In the table, 10 crystals that contain mercury appear with their Young's modulus, transverse speed of sound and minimum optical phonon frequency. Each value was calculated with PET-MAD-S 1.6 in UPET.

| crystal | structure | Young's modulus (GPa) | transverse speed of sound (km/s) | min. optical phonon at Γ (cm⁻¹) |
|---|---|---|---|---|
| Mg5HgTe3S3 | P3m1 | 43.24 | 2.0 | 22 |
| MgZn3HgS5 | R3m | 66.09 | 2.3 | 25 |
| Hg4TeS3 | Cm | 34.70 | 1.3 | 14 |
| Be4HgSe4S | Imm2 | 106.47 | 2.9 | 27 |
| Zn2CdHg3S6 | P3m1 | 49.08 | 1.7 | 19 |
| Mg2Zn2HgSe5 | I-4m2 | 54.48 | 2.0 | 28 |
| HgSnTeS | P4/mmm | 56.97 | 1.7 | -151 |
| CdHg3SeS3 | Amm2 | 36.01 | 1.4 | 17 |
| Zn3Hg3Te5Se | P3m1 | 45.92 | 1.6 | 18 |
| MgZn3HgSe5 | R3m | 59.19 | 2.0 | 23 |

- The highest minimum optical phonon frequency in the table belonged to Mg2Zn2HgSe5, at 28 cm⁻¹, while HgSnTeS had the lowest minimum optical phonon frequency, at -151 cm⁻¹.
- When the crystals were compared by minimum optical phonon frequency and by transverse speed of sound, a higher minimum optical phonon frequency was mostly matched by a higher transverse speed of sound.
- For Mg2Zn2HgSe5 compared with MgZn3HgS5, the tendency was reversed. The minimum optical phonon frequency was 28 cm⁻¹ against 25 cm⁻¹, while the transverse speed of sound was 2.0 km/s against 2.3 km/s, so Mg2Zn2HgSe5 had the higher minimum optical phonon frequency and still the lower transverse speed of sound.
- The comparison of CdHg3SeS3 and HgSnTeS gave a further exception. For CdHg3SeS3 the minimum optical phonon frequency came out higher, at 17 cm⁻¹ against -151 cm⁻¹, and the transverse speed of sound came out lower, at 1.4 km/s against 1.7 km/s.

Some phonon frequencies in the table were given with a minus sign. By convention this marked them as imaginary, and an imaginary frequency showed that the structure was not stable in this form.